Calculated ionisation energy, band gap and mean nearest-neighbour distance of films with (100) faces

We calculated the ionisation energy, band gap and mean nearest-neighbour distance of 10 films with (100) faces with LDA as implemented in the unnamed code, and the table that follows reports the values obtained.

```
crystal	crystal structure	film	ionisation energy (eV)	band gap (eV)	mean nearest-neighbour distance (Å)
SiGeN2O(100)	P2_1	9.5 Å	7.00	3.003	1.6694
SiO2(100)	rutile	8.4 Å	8.91	4.809	1.7211
Al2GaInN4(100)	I-4	4.5 Å	4.53	0.768	1.7903
TiO2(100)	C2/m	11.5 Å	7.82	2.817	1.8251
Si2Ge3C(100)	Imm2	3.6 Å	5.20	0.813	1.9860
HfO2(100)	P4_2/nmc	19.5 Å	5.82	3.641	2.0287
BaBiClO2(100)	Cmcm	5.8 Å	6.45	2.498	2.3897
Sc2SeS2(100)	I-4m2	7.5 Å	5.85	0.425	2.4502
Cs2TiIBrCl4(100)	I4mm	7.4 Å	6.45	1.520	2.6285
Te5Se(100)	C2	11.8 Å	5.24	0.569	2.7220
```

The calculated ionisation energy reaches its largest value for SiO2(100), namely 8.91 eV, and its smallest for Al2GaInN4(100), namely 4.53 eV. The band gap and the ionisation energy broadly rise together: crystals whose band gap is larger usually also have a higher ionisation energy. Not all crystals follow the trend, as Si2Ge3C(100) and Sc2SeS2(100) show. The band gap is larger for Si2Ge3C(100) (0.813 eV versus 0.425 eV), but the ionisation energy of Si2Ge3C(100), 5.20 eV, is lower than that of Sc2SeS2(100), 5.85 eV. Splitting the table into the 5 crystals that contain oxygen and the rest, we obtain mean ionisation energy values of 7.20 eV and 5.45 eV, respectively.